So far, 7 crystals of four elements have been calculated with PBEsol in the unnamed code, and their shortest interatomic distance, density and band gap are listed in the table. Calculations with PBEsol tend to give band gaps below the measured ones.

```
crystal             shortest distance (Å)  density (g/cm³)  band gap (eV)
CsLiWO4 (I-4)                       1.781              4.5            4.8
Cs2AlTlH6 (Fm-3m)                   1.788              5.1            0.8
Cs2NaBiF6 (Fm-3m)                   2.260              5.3            5.0
Tl2HgSiSe4 (I-42m)                  2.307              7.6            0.6
LaCuSeO (P4/nmm)                    2.356              7.1            1.4
ZrTlCuSe3 (Cmcm)                    2.399              7.2            0.2
Rb2LiTlBr6 (Fm-3m)                  2.673              4.5            0.6
```

Ranked by shortest interatomic distance, Rb2LiTlBr6 stands at the top with 2.673 Å and CsLiWO4 at the bottom with 1.781 Å. As a rule, a larger shortest interatomic distance goes along with a smaller band gap in this table.

For Cs2NaBiF6 and CsLiWO4, things go the other way: Cs2NaBiF6 leads in shortest interatomic distance with 2.260 Å against 1.781 Å, but its band gap is larger, at 5.0 eV compared with 4.8 eV. Close in shortest interatomic distance, at 1.781 Å and 1.788 Å, CsLiWO4 and Cs2AlTlH6 still lie well apart in band gap, with 4.8 eV and 0.8 eV.